We calculated the density, formation energy and mean nearest-neighbour distance of 17 crystals that contain sulfur with PBE+D3(BJ), using GPAW, and collect the results here. Unlike the other columns, the mean atomic mass is taken from the formula rather than calculated.

| crystal | mean atomic mass (u) | density (g/cm³) | formation energy (eV/atom) | mean nearest-neighbour distance (Å) |
|---|---|---|---|---|
| Bi2Sb2Te3S3 (C2/m) | 114 | 6.6 | -0.2617 | 2.8279 |
| Sn2Te2SeS (Cm) | 101 | 6.2 | -0.2506 | 2.7626 |
| HfSnTe2S2 (Pm) | 103 | 6.3 | -0.7456 | 2.6574 |
| Hf3PtSe5S3 (P3m1) | 102 | 7.5 | -1.2230 | 2.5675 |
| TaWSn2S8 (P3m1) | 72 | 6.0 | -0.5933 | 2.5162 |
| ReMoTe2S2 (P3m1) | 100 | 8.4 | -0.3609 | 2.5032 |
| Mo4TeSe5S2 (P3m1) | 81 | 6.9 | -0.6964 | 2.5027 |
| Re2TeSeS2 (P3m1) | 107 | 9.3 | -0.1670 | 2.4848 |
| VW3Se6S2 (P3m1) | 95 | 8.3 | -0.6886 | 2.4785 |
| Ga4TeSe2S (P3m1) | 75 | 4.9 | -0.5113 | 2.4738 |
| W2SeS3 (P-6m2) | 90 | 8.4 | -0.8565 | 2.4298 |
| WMo3Se2S6 (P3m1) | 68 | 6.4 | -0.9157 | 2.4237 |
| TaWS4 (Pmma) | 82 | 7.5 | -1.0653 | 2.4233 |
| TaMoS4 (C2/m) | 68 | 6.2 | -1.0921 | 2.4217 |
| HfVS4 (P2/m) | 60 | 5.2 | -1.2662 | 2.4164 |
| ZnHgS2 (P3m1) | 83 | 6.1 | -0.5259 | 2.3853 |
| MnReS4 (P-1) | 62 | 6.1 | -0.6759 | 2.2845 |

In this table, Bi2Sb2Te3S3 has the largest mean nearest-neighbour distance, at 2.8279 Å, and MnReS4 the smallest, at 2.2845 Å. Crystals with a larger mean nearest-neighbour distance mostly have a higher mean atomic mass as well, though the trend is not strict. One exception is TaWSn2S8, with a mean nearest-neighbour distance of 2.5162 Å and a mean atomic mass of 72 u, compared with W2SeS3, with a mean nearest-neighbour distance of 2.4298 Å and a mean atomic mass of 90 u. Its mean nearest-neighbour distance is larger, but its mean atomic mass is lower. The crystals W2SeS3 and HfVS4 have nearly the same mean nearest-neighbour distance, 2.4298 Å and 2.4164 Å, but clearly different values of mean atomic mass, 90 u and 60 u.